Calculations with r2SCAN in VASP 6.6.1 gave the effective hole mass and volume per atom of 8 crystals that contain sulfur. The table below shows the results.

| crystal | hole mass (mₑ) | volume per atom (Å³) |
|---|---|---|
| Cd3Hg3SeS5 (P3m1) | 0.16 | 26.39 |
| MgPbSeS (P-6m2) | 0.34 | 23.51 |
| Zn2SeS (Cm) | 0.41 | 21.11 |
| Au3AsS3 (R3m) | 1.33 | 22.01 |
| CdPb2S3 (Immm) | 0.30 | 24.54 |
| Na3AsS4 (I-42m) | 1.89 | 26.70 |
| HfSn3Se4S4 (R-3m) | 0.44 | 25.33 |
| K2As4S7 (C2/c) | 1.57 | 25.83 |

The volume per atom does not follow the effective hole mass in any clear way here. The smallest volume per atom is found for Zn2SeS, with 21.11 Å³. The largest is found for Na3AsS4, with 26.70 Å³. Some of these crystals exist only on paper. Calculations of this kind do not show which of them can be made.